The table below lists the ionisation energy and minimum direct gap of 12 films with (010) faces that contain sulfur, all calculated with PBEsol in VASP 6.6.1.

| crystal | crystal structure | film | ionisation energy (eV) | minimum direct gap (eV) |
|---|---|---|---|---|
| Mg3Se2S(010) | Cmc2_1 | 3.6 Å | 6.2 | 3.3 |
| Na2Zn2S3(010) | P2_1/c | 3.5 Å | 4.8 | 2.6 |
| MgZn2CdS4(010) | Cm | 5.9 Å | 6.2 | 2.6 |
| La3B3S2O7(010) | – | 8 Å, S at the surface | 5.4 | 2.0 |
| BaSrZn2S2O2(010) | Amm2 | 7.7 Å | 4.7 | 2.0 |
| Zn3SeS2(010) | Imm2 | 11.6 Å | 5.8 | 2.0 |
| Ga2S3(010) | Cc | 9.6 Å | 6.2 | 1.9 |
| CaZrS3(010) | Pnma | 5.5 Å | 6.1 | 1.7 |
| Zn5TeSeS3(010) | Imm2 | 5.9 Å | 5.1 | 1.5 |
| AlAuS3(010) | Cc | 5.6 Å | 6.2 | 1.4 |
| ZnCd2SeS2(010) | Imm2 | 18.2 Å | 5.7 | 1.3 |
| HfSnS4(010) | Pc | 12.6 Å | 6.1 | 0.8 |

Sorting by minimum direct gap leaves the ionisation energy without a clear pattern. The largest minimum direct gap belongs to Mg3Se2S(010) (3.3 eV). The smallest minimum direct gap belongs to HfSnS4(010) (0.8 eV).